Table of band gap, effective electron mass and volume per atom for crystals that contain bromine

Scope: 6 crystals that contain bromine. Quantities: band gap, effective electron mass and volume per atom. Method: PBEsol, run in VASP. The mean atomic mass is given for reference. It comes from the formula, not from the calculations.

| crystal | band gap (eV) | mean atomic mass (u) | electron mass (mₑ) | volume per atom (Å³) |
|---|---|---|---|---|
| Na5LiBr2Cl4 (C2) | 4.500 | 35.3 | 0.4 | 22.4 |
| Cs2GeSnI4Br2 (Pmmm) | 0.916 | 112.5 | 0.2 | 40.0 |
| MgInBr3 (Pnma) | 1.674 | 75.8 | 0.5 | 27.7 |
| Sr2Br2O (Cmmm) | 3.225 | 70.2 | 0.4 | 25.9 |
| LaSc2S4Br (P4/mmm) | 0.678 | 54.6 | 0.7 | 28.6 |
| Cs3RbLi2In2Br12 (R3m) | 2.171 | 84.3 | 0.5 | 31.8 |

The extremes of volume per atom are 40.0 Å³ for Cs2GeSnI4Br2 and 22.4 Å³ for Na5LiBr2Cl4. The mean atomic mass and the volume per atom tend to rise together. Where the mean atomic mass is higher, the volume per atom is mostly larger. MgInBr3 departs from the tendency relative to LaSc2S4Br: a higher mean atomic mass (75.8 u against 54.6 u) with a smaller volume per atom (27.7 Å³ against 28.6 Å³).